### Films with (0001) faces: work function and density of states near the Fermi level

Here we look at 6 films with (0001) faces. For each one, the table gives the work function and density of states near the Fermi level, calculated with SCAN using GPAW. The crystal structures used here were relaxed beforehand with a different method, PBEsol.

| crystal | crystal structure | film | work function (eV) | DOS within 0.2 eV of the Fermi level (states/eV per atom) |
|---|---|---|---|---|
| Zr(0001) | hcp | 15.4 Å | 4.32 | 1.151 |
| TaMo4(0001) | R-3m | 18.2 Å | 4.01 | 0.615 |
| Al(0001) | P6_3/mmc | 16.4 Å | 4.07 | 0.451 |
| Cu(0001) | hcp | 16.6 Å | 4.93 | 0.321 |
| Au(0001) | P6_3/mmc | 16.8 Å | 5.33 | 0.296 |
| Li2AuP(0001) | P6_3/mmc | 15.5 Å | 1.82 | 0.073 |

It is natural to ask whether the density of states near the Fermi level and the work function are linked. For the crystals in this table, there is no clear sign that they are.